### Change in volume per atom and distance to the site's neighbours of point defects in crystals that contain germanium

Below, change in volume per atom and distance to the site's neighbours for 16 point defects in crystals that contain germanium. All of it was calculated in the unnamed code at the PBE level.

| crystal | crystal structure | defect | change in volume (%) | mean distance to neighbours (Å) |
|---|---|---|---|---|
| SiGe3Sn2 | P3m1 | Sb-doped, cell of 36 atoms | 0.355 | 2.83 |
| Si5Ge3Sn6 | Cm | 8.33% Sb | 0.460 | 2.81 |
| Ti2Ta2Si3Ge | Pm | As-doped, cell of 32 atoms | -0.272 | 2.77 |
| Ru2SiGe | P2_1 | Rh-doped, cell of 32 atoms | 0.098 | 2.76 |
| Si2GeSnC2 | P3m1 | 25% Bi | 4.450 | 2.59 |
| NiPd2PtGe4 | Pm | 25% As | 1.494 | 2.58 |
| Si3Ge10Sn3 | Imm2 | As-doped, cell of 32 atoms | -0.782 | 2.57 |
| Si4GeSn | P3m1 | As-doped, cell of 24 atoms | 1.034 | 2.52 |
| SiGe | P3m1 | Al-doped, cell of 24 atoms | 0.940 | 2.46 |
| Si5Ge4Sn | Imm2 | 10% Ga | 0.921 | 2.44 |
| GeSn | wurtzite | C-doped, cell of 48 atoms | -2.397 | 2.30 |
| SiGeSn2O8 | Cmm2 | Bi-doped, cell of 48 atoms | 1.801 | 2.18 |
| Si7Ge8Sn | Cm | B-doped, cell of 32 atoms | -2.742 | 2.15 |
| Si7GeC8 | R3m | 4.17% N | -0.339 | 1.96 |
| GeC | wurtzite | Co-doped, cell of 48 atoms | -0.449 | 1.93 |
| Si2GeO6 | C2 | 16.7% N | 2.371 | 1.78 |

Looking at change in volume per atom, the range runs from -2.742 % for B-doped Si7Ge8Sn up to 4.450 % for Si2GeSnC2 with 25% Bi. Sorting by distance to the site's neighbours does not put the change in volume per atom in any recognisable order. The distance to the site's neighbours barely separates Si2GeSnC2 with 25% Bi (2.59 Å) from NiPd2PtGe4 with 25% As (2.58 Å). The change in volume per atom does: 4.450 % against 1.494 %.